This entry covers 16 films that contain cadmium. Their ionisation energy, electron affinity and surface energy were calculated with PBE, using the unnamed plane-wave code.

| crystal | crystal structure | film | ionisation energy (eV) | electron affinity (eV) | surface energy (J/m²) |
|---|---|---|---|---|---|
| Zn2CdO3(100) | Cmc2_1 | 15.4 Å | 6.262 | 5.5 | 0.8 |
| CdSe(11-20) | NiAs type | 4.1 Å | 6.032 | 4.8 | 0.1 |
| MgCdSe2(11-20) | R3m | 8.6 Å | 6.012 | 4.1 | 0.3 |
| CdHgS2(11-20) | R3m | 10.5 Å | 5.768 | 4.8 | 0.3 |
| MgCd3O4(010) | Cm | 5.3 Å | 5.699 | 4.5 | 0.8 |
| Cd6TeSe2S3(10-10) | P31m | 13.0 Å | 5.678 | 4.4 | 0.2 |
| ZnCd2Se2S(100) | I-4m2 | 6.3 Å | 5.660 | 4.1 | 0.3 |
| ZnCdTe2(11-20) | P3m1 | 4.5 Å | 5.614 | 3.2 | 0.1 |
| ZnCd3Te2Se2(11-20) | P3m1 | 8.9 Å | 5.530 | 4.0 | 0.1 |
| Zn2Cd2Te3Se(11-20) | R3m | 4.4 Å | 5.497 | 3.5 | 0.2 |
| BeCdTeSe(11-20) | P3m1 | 12.5 Å | 5.468 | 3.9 | 0.2 |
| Be3CdTe2S2(11-20) | R3m | 7.8 Å | 5.445 | 3.5 | 0.2 |
| CdHgTeS(11-20) | R3m | 6.7 Å | 5.428 | 4.4 | 0.2 |
| MgZnCdO3(11-20) | P3m1 | 6.3 Å | 5.157 | 4.2 | 1.2 |
| Li4CdP2(11-20) | R-3m | 4.4 Å | 3.798 | 2.4 | 0.4 |
| ZrCdSeC(11-20) | P3m1 | 6.0 Å | 3.549 | 2.5 | 0.4 |

Of all entries, Zn2CdO3(100) shows the largest electron affinity (5.5 eV). The smallest electron affinity belongs to Li4CdP2(11-20) (2.4 eV). Sorting by ionisation energy roughly sorts by electron affinity in the same direction. The match is not exact. ZnCdTe2(11-20) and MgZnCdO3(11-20) do not fit the tendency. The ionisation energy is 5.614 eV for ZnCdTe2(11-20) and 5.157 eV for MgZnCdO3(11-20). The electron affinity is 3.2 eV for ZnCdTe2(11-20) and 4.2 eV for MgZnCdO3(11-20), so the electron affinity of ZnCdTe2(11-20) is smaller. Split the table into the 3 crystals that contain oxygen and the rest. The mean electron affinity is 4.7 eV for the first group and 3.8 eV for the second. MgCd3O4(010) and ZnCdTe2(11-20) match closely in ionisation energy (5.699 eV, 5.614 eV). Their electron affinity values of 4.5 eV and 3.2 eV do not.